We report the density and minimum direct gap of 10 crystals that contain selenium. Each value was calculated with PBEsol+D3(BJ), as implemented in GPAW.

\begin{tabular}{lrrr}
\hline
crystal & structure & density (g/cm³) & minimum direct gap (eV) \\
\hline
Cd2TeSe & P-4m2 & 6.001 & 0.48 \\
NaInSe2 & R-3m & 5.449 & 1.30 \\
Mg2Cd4Te5Se & Pmm2 & 5.345 & 1.17 \\
ZnSe & P4\_2/mnm & 5.256 & 1.50 \\
Ga4TeSeS2 & P3m1 & 4.976 & 0.16 \\
Zn3SeS2 & P6\_3mc & 4.771 & 1.67 \\
Zn4SeS3 & P-43m & 4.669 & 1.90 \\
MgZnSe2 & R3m & 4.386 & 1.69 \\
MgCdSeS & Pmm2 & 4.199 & 1.67 \\
Mg2TeSe & P-4m2 & 3.708 & 1.96 \\
\hline
\end{tabular}

Crystals with a higher density tend to have a smaller minimum direct gap. Compared with Ga4TeSeS2, NaInSe2 has a higher density (5.449 g/cm³ against 4.976 g/cm³) but a larger minimum direct gap (1.30 eV against 0.16 eV), contrary to the trend. The highest density in the set belongs to Cd2TeSe, at 6.001 g/cm³, while Mg2TeSe has the lowest density, at 3.708 g/cm³. For the 4 crystals that contain magnesium, the mean density is 4.409 g/cm³. The remaining crystals average 5.187 g/cm³.